Below are 10 point defects in crystals that contain germanium with their distance to the site's neighbours and change in volume per atom. All values come from PET-OMat-S calculations run in UPET 0.3.1.

\begin{tabular}{lrrrr}
\hline
crystal & crystal structure & defect & mean distance to neighbours (Å) & change in volume (\%) \\
\hline
CaTiGeO5 & C2/c & S-doped, cell of 32 atoms & 2.13 & 4.2 \\
Si3Ge2SnN8 & Pm & 12.5\% C & 1.85 & 2.7 \\
Si7Ge5 & R3 & Sn-doped, cell of 24 atoms & 2.58 & 2.0 \\
Si3Ge & P-3m1 & Sn-doped, cell of 32 atoms & 2.54 & 1.6 \\
Si2Ge5C & P3m1 & 5\% In & 2.18 & 1.4 \\
Si2GeN4 & P2\_1/m & C-doped, cell of 28 atoms & 1.80 & 1.2 \\
Si5Ge3 & Pm & 5\% As & 2.49 & 0.6 \\
Si4Ge5Sn & Cm & Ga-doped, cell of 30 atoms & 2.47 & 0.6 \\
SiGe3 & P6\_3mc & 4.17\% Al, −1.6\% biaxial strain in the (0001) plane & 2.42 & 0.3 \\
GeSnO4 & Cmmm & Cr-doped, cell of 24 atoms & 1.96 & 0.0 \\
\hline
\end{tabular}

We see no clear link between the change in volume per atom and the distance to the site's neighbours among these crystals. At the two ends of the change in volume per atom range are S-doped CaTiGeO5, with 4.2 %, and Cr-doped GeSnO4, with 0.0 %.